Summary of lattice parameter a and density of states near the Fermi level across crystals with the hcp structure

Below are lattice parameter a and density of states near the Fermi level of 8 crystals with the hcp structure. All values come from PBE calculations run in Quantum ESPRESSO.

```
crystal   a (Å)  DOS within 0.2 eV of the Fermi level (states/eV per atom)
Cu       2.5591                                                       0.33
Tl       3.6082                                                       0.45
Os       2.7524                                                       0.61
W        2.7763                                                       1.01
Mo       2.7588                                                       1.32
Mn       2.4824                                                       1.43
Cr       2.4850                                                       1.57
La       3.7892                                                       2.08
```

The lattice parameter a ranges from 2.4824 Å for Mn to 3.7892 Å for La. Knowing the density of states near the Fermi level of a crystal here says little about its lattice parameter a.